The effective electron mass and band gap given here for 6 crystals of space group P3m1 are results of PBEsol calculations run in GPAW 26.7.0. The crystal structures had been relaxed beforehand with a different method, PBE. The mean atomic mass column is derived from the formula, not from the calculations.

```
crystal	electron mass (mₑ)	mean atomic mass (u)	band gap (eV)
Mg2Cd2TeSe3	0.109	79.7	0.81
MgZn2Cd3S6	0.147	57.1	1.30
LiAlS2	0.261	24.5	1.40
Mg4SiGeO8	0.403	23.3	3.75
CsRbHfF6	0.515	56.8	6.99
Ti3CO8	1.180	23.6	2.49
```

Most crystals with a larger band gap also show a larger effective electron mass. Mg4SiGeO8 and Ti3CO8 are one exception to this tendency: Mg4SiGeO8 has the larger band gap (3.75 eV against 2.49 eV), yet its effective electron mass is smaller (0.403 mₑ against 1.180 mₑ). The band gap ranges from 0.81 eV for Mg2Cd2TeSe3 to 6.99 eV for CsRbHfF6.